Computed formation energy and mean nearest-neighbour distance of crystals that contain palladium

Each row holds one of 9 crystals that contain palladium. The columns give the formation energy and mean nearest-neighbour distance, calculated with SevenNet-l3i5 in SevenNet. Not every crystal listed here is known to be synthesizable. Some exist only as calculated structures.

```
crystal                formation energy (eV/atom)  mean nearest-neighbour distance (Å)
PdPt (CsCl type)                             0.06                                2.734
CoNi2Pd3Si3 (I-4m2)                         −0.13                                2.399
Mg3Cu8Pd (P-4m2)                            −0.16                                2.571
In3Ni2Cu3Pd4 (P3m1)                         −0.21                                2.606
InCuPd2 (Heusler)                           −0.40                                2.735
NiPdSi2 (P2_1/m)                            −0.50                                2.332
Ni3Pd3Si2Ge (P-6)                           −0.59                                2.401
PdPtSi (half-Heusler)                       −0.72                                2.482
YbPdBi (half-Heusler)                       −0.80                                2.933
```

The highest formation energy in the table belongs to PdPt, at 0.06 eV/atom. The lowest belongs to YbPdBi, at −0.80 eV/atom. The mean nearest-neighbour distance and the formation energy show no clear relation in this table. PdPt and InCuPd2 agree closely in mean nearest-neighbour distance, with 2.734 Å and 2.735 Å. They differ clearly in formation energy, with 0.06 eV/atom and −0.40 eV/atom.